**The density, formation energy and volume per atom of crystals of three elements**

This table holds calculated values, not measured ones: the density, formation energy and volume per atom of 11 crystals of three elements, obtained with r2SCAN in the unnamed plane-wave code. The mean atomic mass is not a result of the calculations. It follows from the formula.

```
crystal            mean atomic mass (u)  density (g/cm³)  formation energy (eV/atom)  volume per atom (Å³)
GaAlSb2 (R3m)                      85.1              4.8                     -0.2496                  29.2
Ge4Se7S (C2)                       72.9              4.4                     -0.3232                  27.7
LuAgSn (P-62m)                    133.8              9.9                     -0.5432                  22.5
Lu2BiN (P4/nmm)                   143.2             10.9                     -1.4442                  21.8
Al2AsP (P-4m2)                     40.0              3.1                     -0.6844                  21.7
Zr3AlIn2 (P4/mmm)                  88.4              7.0                     -0.4588                  21.0
Al3Cu2Ru (P4/mmm)                  51.5              6.5                     -0.4662                  13.1
AgAsN2 (I-42d)                     52.7              6.8                      0.5036                  12.8
InBC (P6_3/mmc)                    45.9              6.2                      0.3816                  12.3
LiNbO3 (C2/c)                      29.6              4.1                     -2.7440                  12.0
GaAlN2 (Cmmm)                      31.2              4.6                     -1.0934                  11.4
```

As a tendency, the density and the mean atomic mass rise together in this table. Compare InBC with Ge4Se7S. Although InBC has the higher density, 6.2 g/cm³ against 4.4 g/cm³, its mean atomic mass of 45.9 u is lower than that of Ge4Se7S, 72.9 u. Ge4Se7S is the less dense of the two although its atoms are heavier. The reason is that they take up more room, 27.7 Å³ per atom against 12.3 Å³ for InBC. I find the highest density for Lu2BiN, 10.9 g/cm³, and the lowest for Al2AsP, 3.1 g/cm³.